I calculated the band gaps for 12 crystals of space group C2/m with AM05, using Quantum ESPRESSO, and list the results below. I took the structures from an earlier relaxation at the PBEsol level. I did not calculate the mean atomic mass. It follows from the chemical formula.

```
crystal    mean atomic mass (u)  band gap (eV)
TiNb2VSe8                 76.37            0.0
MgGeO3                    28.99            2.9
Sc2InN3                   41.13            1.0
MgSiO3                    20.08            4.6
Ta2Ru2CN3                 77.26            0.0
Bi4PBrO4                 101.08            0.3
Ta2ZnO6                   58.14            3.8
Mg5ZnO6                   23.57            3.6
Sc2O3                     27.58            3.8
LiCu7O4                   42.98            0.9
Na7LiO4                   19.32            1.4
LiAg7O4                   68.84            0.5
```

- Mean band gap: 3.7 eV for the 3 crystals that contain magnesium, 1.3 eV for the rest.
- Where the mean atomic mass is higher, the band gap tends to be smaller.
- Ta2ZnO6 and Na7LiO4 go against this: Ta2ZnO6 has the higher mean atomic mass of the two (58.14 u against 19.32 u), yet its band gap is larger (3.8 eV against 1.4 eV).